The table below gives the minimum optical phonon frequency, shear modulus and Poisson's ratio of 12 crystals of space group R3m. I calculated all values with MACE-MPA-0 in MACE.

| crystal | min. optical phonon at Γ (cm⁻¹) | shear modulus (GPa) | Poisson's ratio |
|---|---|---|---|
| NbVBC | 199 | 167.2 | 0.251 |
| ZnAl3GaCdO8 | 145 | 71.6 | 0.314 |
| InAsO3 | 122 | 24.3 | 0.359 |
| YTaNi2Sn2 | 89 | 54.4 | 0.295 |
| BaTiS3 | 77 | 18.7 | 0.348 |
| EuGdO2 | 69 | 34.0 | 0.303 |
| KTiPI | 68 | 17.8 | 0.290 |
| MgHgS2 | 49 | 16.8 | 0.357 |
| GeSb7 | 47 | 10.3 | 0.367 |
| GaAuSe2 | 39 | 8.1 | 0.386 |
| Cd4SnTeS4 | 33 | 20.5 | 0.342 |
| Cd7Se2S5 | 19 | 13.8 | 0.367 |

At 199 cm⁻¹, the minimum optical phonon frequency of NbVBC is the highest in the set. The lowest minimum optical phonon frequency belongs to Cd7Se2S5, with 19 cm⁻¹. As a tendency, the shear modulus and the minimum optical phonon frequency rise together: the crystals whose shear modulus is higher are mostly those whose minimum optical phonon frequency is higher. The tendency does not hold for Cd4SnTeS4 and MgHgS2. The shear modulus is 20.5 GPa for Cd4SnTeS4 and 16.8 GPa for MgHgS2, so it is higher for Cd4SnTeS4, whereas the minimum optical phonon frequency of Cd4SnTeS4 (33 cm⁻¹) is lower than that of MgHgS2 (49 cm⁻¹). Taking the 4 crystals that contain sulfur as a group, I obtain a mean minimum optical phonon frequency of 44 cm⁻¹, against 97 cm⁻¹ for all other entries.

These calculations say nothing about whether every crystal listed can be made, and some exist only on paper.